I calculated the gap between filled and empty levels and maximum atomic spin moment of 7 point defects in crystals that contain oxygen with revPBE in SIESTA, and the results are in the table below.

| crystal | crystal structure | defect | gap between filled and empty levels (eV) | max. spin moment of an atom (μB) |
|---|---|---|---|---|
| Zr3GeO8 | I-42m | Zr vacancy (4-fold site), cell of 23 atoms | 0.06 | 0.69 |
| TiO2 | P4_2/mnm | N-doped, −1.2% biaxial strain in the (001) plane, cell of 24 atoms | 0.50 | 0.70 |
| ScSbO4 | I-4 | 6.25% F | 0.73 | 0.31 |
| Mn3O4 | I4_1/amd | Cd-doped, cell of 28 atoms | 0.32 | 4.53 |
| MgZnSiGeO6 | R3 | Ge vacancy, cell of 39 atoms | 0.00 | 0.55 |
| MgZnO2 | P4/mmm | Cu-doped, −1.5% biaxial strain in the (001) plane, cell of 32 atoms | 0.14 | 0.55 |
| Ta2O5 | C2/m | 20% P | 0.00 | 0.76 |

Knowing the gap between filled and empty levels of one of these crystals doesn't tell you much about its maximum atomic spin moment.